What follows is a table of 9 point defects in crystals that contain indium. The outward shift of the neighbours, maximum shift of a host atom and defect formation energy in it were calculated at the PET-OMat-S level with UPET 0.3.1.

| crystal | crystal structure | defect | mean outward shift of neighbours (Å) | max. shift of a host atom (Å) | defect formation energy (eV) |
|---|---|---|---|---|---|
| Al2Ga2In3Sb7 | R3m | Sb vacancy (site 5 of 7), cell of 41 atoms | -0.350 | 0.7 | 2.0 |
| In4As3P | R3m | In vacancy (site 4 of 4), cell of 31 atoms | -0.182 | 0.2 | 3.2 |
| ZnIn2S4 | – | In vacancy (4-fold site), sheet, cell of 27 atoms | -0.168 | 0.5 | 3.2 |
| GaInP2 | P3m1 | Ga-on-In antisite, cell of 36 atoms | -0.136 | 0.1 | -0.5 |
| Ga3InP4 | R3m | P vacancy (site 1 of 4), cell of 31 atoms | -0.087 | 0.3 | 3.1 |
| KInBr2 | P-3m1 | In-on-K antisite, cell of 36 atoms | 0.001 | 0.0 | 2.1 |
| MgZrInC | P-6m2 | In-on-Mg antisite, cell of 32 atoms | 0.017 | 0.1 | 0.9 |
| Sc3In2N5 | R-3m | N vacancy (next to 6 Sc), cell of 29 atoms | 0.093 | 0.1 | 3.7 |
| GaInSbAs | P3m1 | In-on-Ga antisite, cell of 36 atoms | 0.129 | 0.1 | 0.2 |

The maximum shift of a host atom ranges from 0.0 Å for the In-on-K antisite in KInBr2 up to 0.7 Å for the Sb vacancy in Al2Ga2In3Sb7. Looking down the columns, crystals with a larger maximum shift of a host atom usually show a smaller outward shift of the neighbours. The In-on-Ga antisite in GaInSbAs and the In-on-K antisite in KInBr2 go against the trend. The maximum shift of a host atom is larger for the In-on-Ga antisite in GaInSbAs (0.1 Å versus 0.0 Å), but the outward shift of the neighbours of the In-on-Ga antisite in GaInSbAs (0.129 Å) is larger than that of the In-on-K antisite in KInBr2 (0.001 Å). The defect energies are for neutral defects, with atoms taken from or given to the pure elements.